## Computed values of formation energy, Fermi velocity and net spin moment per atom for crystals of space group R-3m

Values of formation energy, Fermi velocity and net spin moment per atom are given for 9 crystals of space group R-3m. All were obtained from PBEsol calculations performed with SIESTA.

\begin{tabular}{lrrr}
\hline
crystal & formation energy (eV/atom) & mean Fermi velocity (×10⁵ m/s) & net moment per atom (μB) \\
\hline
FePd & 0.0293 & 3.87 & 1.61 \\
CoPd & 0.1155 & 3.56 & 1.07 \\
CdCoO2 & -0.8410 & 0.97 & 0.76 \\
Ni3Au & 0.2090 & 2.31 & 0.44 \\
NaFeO2 & -1.5057 & 1.05 & 1.22 \\
CoCu3 & 0.0827 & 4.20 & 0.37 \\
CoW & 0.2962 & 4.22 & 0.20 \\
AlCoAg2 & 0.2271 & 3.50 & 0.43 \\
Mn2HN & -0.4638 & 3.05 & 0.88 \\
\hline
\end{tabular}

A higher formation energy tends to accompany a smaller net spin moment per atom, though not in every case. FePd and CdCoO2 are one exception. FePd has the higher formation energy of the two, 0.0293 eV/atom compared with -0.8410 eV/atom, while its net spin moment per atom, 1.61 μB, is larger than that of CdCoO2, 0.76 μB. The net spin moment per atom ranges from 0.20 μB for CoW to 1.61 μB for FePd.